I ran WC calculations in GPAW 26.7.0 for 6 films with (11-20) faces, and the table collects their work function and density of states near the Fermi level. Before these calculations, the structures had been relaxed with PBEsol.

```
crystal        crystal structure                     film  work function (eV)  DOS within 0.2 eV of the Fermi level (states/eV per atom)
TiRh(11-20)              WC type                   10.0 Å                3.97                                                      1.287
HfB2(11-20)                    –   8 Å, Hf at the surface                4.29                                                      0.443
LaHg2(11-20)                   –   8 Å, Hg at the surface                3.85                                                      0.984
WP(11-20)                      –   10 Å, P at the surface                4.78                                                      0.719
W3SbP2(11-20)                  –  10 Å, Sb at the surface                4.50                                                      0.645
CuIr(11-20)              WC type                    5.3 Å                5.10                                                      1.041
```

Of all entries, CuIr(11-20) has the largest work function, at 5.10 eV, and LaHg2(11-20) has the smallest, at 3.85 eV. Knowing the work function of a crystal here tells you little about its density of states near the Fermi level.